Calculated elastic constant C12, lattice parameter a, Young's modulus and transverse speed of sound for crystals of space group P3m1 that contain carbon

All 13 crystals of space group P3m1 that contain carbon in the table were run with PET-OMat-S in UPET 0.3.1, and the columns give elastic constant C12, lattice parameter a, Young's modulus and transverse speed of sound.

<table>
<tr><th>crystal</th><th>C12 (GPa)</th><th>a (Å)</th><th>Young's modulus (GPa)</th><th>transverse speed of sound (km/s)</th></tr>
<tr><td>Sn2PbC3</td><td>54</td><td>3.6520</td><td>184.2</td><td>3.140</td></tr>
<tr><td>Si3PbC4</td><td>78</td><td>3.2452</td><td>294.5</td><td>4.633</td></tr>
<tr><td>HfSi2C3</td><td>92</td><td>3.2405</td><td>195.2</td><td>3.503</td></tr>
<tr><td>Hf3Nb3CN5</td><td>161</td><td>3.1937</td><td>341.4</td><td>3.508</td></tr>
<tr><td>Hf2VCN2</td><td>148</td><td>3.1790</td><td>389.4</td><td>3.748</td></tr>
<tr><td>HfSi5SnC5</td><td>88</td><td>3.1719</td><td>288.9</td><td>4.827</td></tr>
<tr><td>TaWSi2C4</td><td>134</td><td>3.1665</td><td>217.4</td><td>3.186</td></tr>
<tr><td>NbSi3C4</td><td>110</td><td>3.1448</td><td>264.7</td><td>5.049</td></tr>
<tr><td>TiTaNb2C2</td><td>103</td><td>3.1151</td><td>210.2</td><td>3.024</td></tr>
<tr><td>Nb4V2C3N3</td><td>193</td><td>3.1092</td><td>294.1</td><td>3.924</td></tr>
<tr><td>Ta3VC2</td><td>126</td><td>3.0775</td><td>272.7</td><td>2.846</td></tr>
<tr><td>ZrNb5CN5</td><td>198</td><td>3.0415</td><td>396.2</td><td>4.435</td></tr>
<tr><td>TiVCN</td><td>151</td><td>2.8578</td><td>412.2</td><td>5.508</td></tr>
</table>

By and large, the elastic constant C12 is higher for crystals whose Young's modulus is higher. Si3PbC4 goes against this: its Young's modulus is higher than that of TaWSi2C4 (294.5 GPa against 217.4 GPa), yet its elastic constant C12 is lower, 78 GPa against 134 GPa. The highest elastic constant C12 in the table belongs to ZrNb5CN5 at 198 GPa, and the lowest to Sn2PbC3 at 54 GPa. If you take the 5 crystals that contain nitrogen, their elastic constant C12 averages 170 GPa, while the rest come to 98 GPa. Take Si3PbC4 and Nb4V2C3N3: almost equal in Young's modulus, at 294.5 GPa and 294.1 GPa, but clearly apart in elastic constant C12, at 78 GPa and 193 GPa.